# Calculated maximum shift of a host atom, outward shift of the neighbours and defect formation energy for point defects in crystals that contain arsenic

This covers 10 point defects in crystals that contain arsenic. For each one the table gives maximum shift of a host atom, outward shift of the neighbours and defect formation energy, calculated with PET-OMat-S in UPET.

```
crystal      crystal structure                                                defect  max. shift of a host atom (Å)  mean outward shift of neighbours (Å)  defect formation energy (eV)
Ti4As3                   I-43d                   As-on-Ti antisite, cell of 28 atoms                           0.22                                  0.01                         0.913
AlIn2AsP2                 P3m1                          As vacancy, cell of 23 atoms                           0.31                                 -0.17                         1.812
In7As6P                     R3            In vacancy (site 1 of 3), cell of 27 atoms                           0.26                                 -0.22                         3.339
GaB6As                      C2     As-on-Ga antisite (site 1 of 2), cell of 32 atoms                           0.23                                  0.00                        -0.593
Al3In3As2P4                 Cm             P vacancy (site 3 of 4), cell of 35 atoms                           0.38                                 -0.13                         2.394
BeCdGe2As4                 I-4                   Ge-on-As antisite, cell of 32 atoms                           0.08                                 -0.03                         0.701
Ga3InAsP3                 P3m1   P vacancy (next to 1 Ga and 3 In), cell of 31 atoms                           0.28                                 -0.14                         1.838
AlGa5As4P2                  R3  As vacancy (next to 1 Al and 3 Ga), cell of 23 atoms                           0.41                                 -0.21                         2.968
Ga4As3P                   Pmm2                    As-on-P antisite, cell of 32 atoms                           0.07                                  0.07                         0.154
Ga2AsP                   P-4m2            Ga vacancy (next to 4 P), cell of 31 atoms                           0.10                                 -0.10                         3.918
```

There is a rough inverse trend. A larger outward shift of the neighbours mostly comes with a lower defect formation energy. Compare the Ga vacancy in Ga2AsP with the As vacancy in AlIn2AsP2. The Ga vacancy in Ga2AsP has a larger outward shift of the neighbours (-0.10 Å against -0.17 Å). Its defect formation energy, though, is higher: 3.918 eV against 1.812 eV. The Ga vacancy in Ga2AsP has the highest defect formation energy, at 3.918 eV. The As-on-Ga antisite in GaB6As has the lowest, at -0.593 eV. These are neutral defects. Their energies count atoms as exchanged with the pure elements.